Calculations with AM05 in SIESTA gave the band gap, electron affinity and ionisation energy of 7 films with (001) faces shown in the table. Before the property calculations, each structure was relaxed with PBE.

| crystal | crystal structure | film | band gap (eV) | electron affinity (eV) | ionisation energy (eV) |
|---|---|---|---|---|---|
| LuNbO4(001) | P2/c | 10.5 Å | 3.14 | 4.014 | 7.155 |
| Zr3HfO8(001) | Immm | 6.9 Å | 3.61 | 3.606 | 7.213 |
| TiO2(001) | Pnma | 9.0 Å | 2.41 | 3.770 | 6.180 |
| K2SnTe3(001) | Cmce | 4.4 Å | 1.44 | 3.724 | 5.166 |
| Si(001) | Cmcm | 12.8 Å, H-capped | 0.52 | 3.778 | 4.299 |
| Si2Ge(001) | C2/c | 16.2 Å, H-capped | 0.63 | 3.624 | 4.255 |
| Al4GeO8(001) | C2/m | 22.8 Å | 1.81 | 4.810 | 6.622 |

Band gap and ionisation energy tend to rise together across the table. The tendency does not hold for TiO2(001) compared with Al4GeO8(001). Although TiO2(001) has the larger band gap (2.41 eV, against 1.81 eV for Al4GeO8(001)), its ionisation energy of 6.180 eV is lower than the 6.622 eV of Al4GeO8(001). Mean band gap: 2.74 eV for the 4 crystals that contain oxygen, 0.86 eV for the rest.